## Computed Debye temperature, longitudinal speed of sound and Poisson's ratio in a set of crystals of space group R-3m that contain iridium

Listed here are 7 crystals of space group R-3m that contain iridium together with their Debye temperature, longitudinal speed of sound and Poisson's ratio. The values were computed with SevenNet-l3i5 in SevenNet.

| crystal | elastic Debye temperature (K) | longitudinal speed of sound (km/s) | Poisson's ratio |
|---|---|---|---|
| Mn2HgIr4Ge | 193.4 | 3.413 | 0.397 |
| Al4CoIr2 | 305.6 | 5.137 | 0.385 |
| NiIrSi4 | 202.8 | 4.821 | 0.449 |
| Ir3Sn2S2 | 223.5 | 3.714 | 0.354 |
| Ti2Co3Ir3 | 344.7 | 5.049 | 0.347 |
| Lu4Zn2CuIr | 184.8 | 3.236 | 0.363 |
| CuIr | 307.4 | 4.697 | 0.361 |

- The Debye temperature ranges from 184.8 K for Lu4Zn2CuIr to 344.7 K for Ti2Co3Ir3.
- In general, the Debye temperature is higher where the longitudinal speed of sound is higher.
- An exception is found in Al4CoIr2 and Ti2Co3Ir3: the longitudinal speed of sound of Al4CoIr2 is higher (5.137 km/s against 5.049 km/s), but its Debye temperature of 305.6 K is lower than the 344.7 K of Ti2Co3Ir3.